Point defects in crystals that contain oxygen and their change in volume per atom and distance to the site's neighbours

Below you'll find 9 point defects in crystals that contain oxygen with their change in volume per atom and distance to the site's neighbours. These are calculated values. The method was MACE-MPA-0, run in MACE 0.3.16.

\begin{tabular}{lrrrr}
\hline
crystal & crystal structure & defect & change in volume (\%) & mean distance to neighbours (Å) \\
\hline
SrTiO3 & P4/mmm & 8.33\% N, +1\% biaxial strain in the (001) plane & 0.954 & 1.9367 \\
HfTiNO & R3m & 14.3\% F & 1.312 & 2.4300 \\
Si3GeO8 & P2/m & 6.25\% N & 0.711 & 1.7834 \\
LiNbO3 & R-3 & Sn-doped, cell of 40 atoms & 1.870 & 2.1087 \\
BaZrO3 & R-3m & 14.3\% Bi, −2\% biaxial strain in the (111) plane & 1.299 & 2.2074 \\
Zn3TeO6 & R3 & 16.7\% Fe & 1.125 & 2.0705 \\
SiO2 & P3\_221 & 5.56\% N & 4.735 & 1.6367 \\
ZrO2 & P2\_1/c & 6.25\% Lu & 0.887 & 2.2593 \\
CoCO3 & R-3c & Cu-doped, cell of 40 atoms & -0.525 & 2.1403 \\
\hline
\end{tabular}

I see no clear relation between change in volume per atom and distance to the site's neighbours in this table. For distance to the site's neighbours, HfTiNO with 14.3% F is at the top with 2.4300 Å. SiO2 with 5.56% N is at the bottom with 1.6367 Å.